# Crystals of space group C2/m that contain antimony and their mean nearest-neighbour distance and density of states near the Fermi level

Each row is one of 7 crystals of space group C2/m that contain antimony, and the columns give its mean nearest-neighbour distance and density of states near the Fermi level as calculated with PBE using GPAW 26.7.0.

| crystal | mean nearest-neighbour distance (Å) | DOS within 0.2 eV of the Fermi level (states/eV per atom) |
|---|---|---|
| InSb | 3.2813 | 0.57 |
| LaYRu4Sb4 | 2.7447 | 0.50 |
| InAuSb2 | 2.8625 | 0.48 |
| Na4PtRuSb4 | 2.8523 | 0.40 |
| BaZrSb6 | 2.9720 | 0.30 |
| NbSb2 | 2.8717 | 0.16 |
| NaSb2 | 2.9735 | 0.11 |

Compare the density of states near the Fermi level and mean nearest-neighbour distance columns: no clear pattern links them.